# Computed electron affinity and band gap for a set of films with (001) faces that contain oxygen

The table below lists the electron affinity and band gap of 9 films with (001) faces that contain oxygen, all calculated with r2SCAN in VASP. All geometries had first been relaxed with PBE, a different method from the one used here.

```
crystal       crystal structure                   film  electron affinity (eV)  band gap (eV)
CdO(001)              rock salt                 11.9 Å                   4.917           0.15
GeO2(001)                rutile                  7.3 Å                   6.556           0.90
TiO2(001)                     –  7 Å, O at the surface                   4.644           1.87
ZrTiO4(001)                P2/c                 10.3 Å                   3.754           2.72
ZnWO4(001)                 P2/c                 10.0 Å                   4.593           3.51
La4Y2O9(001)               C2/m                  8.8 Å                   1.139           3.98
ScAlO3(001)                Pnma                  9.9 Å                   2.595           4.04
SiO2(001)              P4_12_12                  8.9 Å                   4.304           4.15
AlPO4(001)                 P2_1                  9.0 Å                   3.889           4.31
```

Where the band gap is larger, the electron affinity is usually smaller. The rule does not hold for every pair. AlPO4(001) has a larger band gap than La4Y2O9(001) (4.31 eV against 3.98 eV), yet a larger electron affinity (3.889 eV against 1.139 eV). Of all the crystals listed, GeO2(001) has the largest electron affinity (6.556 eV) and La4Y2O9(001) the smallest electron affinity (1.139 eV).